Values of band gaps in crystals that contain vanadium

For 12 crystals that contain vanadium, the table reports the band gaps as calculated with HSE06 in VASP. The calculations use crystal structures relaxed beforehand with another method, PBE. Unlike the other columns, the mean atomic mass follows directly from the formula, not from the calculations.

| crystal | structure | band gap (eV) | mean atomic mass (u) |
|---|---|---|---|
| TaNb2VO8 | Cmmm | 0.000 | 45 |
| Nb2VN3 | Pmn2_1 | 0.000 | 46 |
| V4GeS8 | F-43m | 0.000 | 41 |
| VBiN2F2 | Cmmm | 0.000 | 54 |
| VPbO4 | I4_1/amd | 0.000 | 54 |
| YVO4 | I4_1/a | 4.257 | 34 |
| VCdAgO4 | Pnma | 3.447 | 48 |
| NbVO5 | Cm | 3.193 | 32 |
| TaV2PO10 | Pm | 2.743 | 34 |
| NaVP2S7 | C2 | 2.390 | 33 |
| V2Zn2O7 | C2/m | 3.663 | 31 |
| Li2NbVO6 | Amm2 | 3.750 | 25 |

The mean band gap is 2.632 eV for the 8 crystals that contain oxygen and 0.598 eV for all other entries. As a rule, the band gap is smaller where the mean atomic mass is higher, with some exceptions.

Compared with V4GeS8, VCdAgO4 has a higher mean atomic mass (48 u against 41 u) and still a band gap that is larger (3.447 eV against 0.000 eV). Another exception appears with NbVO5 and YVO4. Although YVO4 has the higher mean atomic mass, 34 u compared with 32 u for NbVO5, its band gap of 4.257 eV is larger than that of NbVO5, which is 3.193 eV.